This page collects the effective hole mass, minimum optical phonon frequency and minimum direct gap of 7 crystals that contain tantalum, as calculated with PBEsol in the unnamed code.

```json
[
  {"crystal": "Ca2TaN3 (C2/m)", "hole mass (mₑ)": 0.515, "min. optical phonon at Γ (cm⁻¹)": -50.5, "minimum direct gap (eV)": 1.35},
  {"crystal": "Ta2MoO8 (Cmm2)", "hole mass (mₑ)": 2.398, "min. optical phonon at Γ (cm⁻¹)": -302.8, "minimum direct gap (eV)": 1.62},
  {"crystal": "Ta3VS10 (Pm)", "hole mass (mₑ)": 1.538, "min. optical phonon at Γ (cm⁻¹)": -30.0, "minimum direct gap (eV)": 0.81},
  {"crystal": "Ta3VO10 (Pm)", "hole mass (mₑ)": 3.093, "min. optical phonon at Γ (cm⁻¹)": -135.6, "minimum direct gap (eV)": 1.64},
  {"crystal": "TaAlPb2O6 (Pmm2)", "hole mass (mₑ)": 0.458, "min. optical phonon at Γ (cm⁻¹)": 14.0, "minimum direct gap (eV)": 1.50},
  {"crystal": "TaIrGe (half-Heusler)", "hole mass (mₑ)": 0.650, "min. optical phonon at Γ (cm⁻¹)": 180.8, "minimum direct gap (eV)": 1.61},
  {"crystal": "TaVAl2O8 (Cm)", "hole mass (mₑ)": 3.203, "min. optical phonon at Γ (cm⁻¹)": -111.0, "minimum direct gap (eV)": 2.29}
]
```

A larger effective hole mass tends to go with a lower minimum optical phonon frequency, although not in every case. One exception is TaVAl2O8 against Ta2MoO8: TaVAl2O8 has the larger effective hole mass (3.203 mₑ against 2.398 mₑ), yet its minimum optical phonon frequency is higher, at -111.0 cm⁻¹ compared with -302.8 cm⁻¹. Taking only the 4 crystals that contain oxygen, the mean minimum optical phonon frequency is -133.8 cm⁻¹. For the others it is 33.4 cm⁻¹. As is usual, the table gives imaginary phonon frequencies as negative values. Any structure with such a value is not stable in this form.